Ionisation energy and surface energy of films with (11-20) faces, calculated values

For 13 films with (11-20) faces, we calculated the ionisation energy and surface energy with PBEsol, using Quantum ESPRESSO. The results are given below.

| crystal | crystal structure | film | ionisation energy (eV) | surface energy (J/m²) |
|---|---|---|---|---|
| GaN(11-20) | wurtzite | 14.3 Å | 5.94 | 1.871 |
| Ga3Sb2As(11-20) | P3m1 | 6.3 Å | 4.74 | 0.584 |
| MgZnO2(11-20) | P3m1 | 6.5 Å | 5.83 | 1.222 |
| InN(11-20) | wurtzite | 7.1 Å | 5.43 | 1.426 |
| AlH3(11-20) | R-3c | 4.4 Å | 6.32 | 0.694 |
| Al2GaAsP2(11-20) | P3m1 | 5.9 Å | 5.49 | 0.930 |
| Zn5Te4Se(11-20) | R3m | 8.5 Å | 5.27 | 0.315 |
| ZnSiN2(11-20) | R-3m | 8.5 Å | 5.35 | 1.993 |
| GaAlN2(11-20) | R-3m | 5.9 Å | 4.67 | 2.490 |
| LiScS2(11-20) | P-6m2 | 13.0 Å | 5.06 | 0.427 |
| MgAlInO4(11-20) | R3m | 6.6 Å | 5.91 | 1.269 |
| SiSnC2(11-20) | R3m | 10.0 Å | 5.06 | 2.005 |
| GaInP2(11-20) | P3m1 | 4.0 Å | 5.69 | 0.554 |

GaAlN2(11-20) has the highest surface energy in the table, and Zn5Te4Se(11-20) has the lowest surface energy. In this table, the surface energy and the ionisation energy vary largely independently of each other. For the 4 crystals that contain nitrogen, the mean surface energy is 1.945 J/m². The remaining crystals average 0.889 J/m².